This table holds calculated densities of states near the Fermi level for 8 crystals that contain tungsten. The calculations were done in VASP 6.6.1 at the optB86b-vdW level. All structures come from a preceding relaxation carried out with r2SCAN. Unlike the other columns, the mean atomic mass is taken from the formula, not from the calculations.

```
crystal         DOS within 0.2 eV of the Fermi level (states/eV per atom)  mean atomic mass (u)
NbW2CN2 (Cm)                                                        0.312                  83.4
TaVWN3 (Amm2)                                                       0.418                  76.3
HfTiWC (P-6m2)                                                      0.971                 105.6
TiTaW5Mo (R3m)                                                      0.559                 155.5
WSiN2 (P3m1)                                                        0.088                  60.0
WP2 (Cmc2_1)                                                        0.181                  81.9
TaNbWC3 (P3m1)                                                      0.419                  82.3
HfAlWC (P-6m2)                                                      0.548                 100.3
```

The highest density of states near the Fermi level in the table belongs to HfTiWC, at 0.971 states/eV per atom. The lowest belongs to WSiN2, at 0.088 states/eV per atom. In most cases, the crystals with a higher density of states near the Fermi level are also those with a higher mean atomic mass. The tendency does not hold for TaVWN3 and NbW2CN2. With 0.418 states/eV per atom against 0.312 states/eV per atom, TaVWN3 has the higher density of states near the Fermi level, but with 76.3 u against 83.4 u, its mean atomic mass is lower.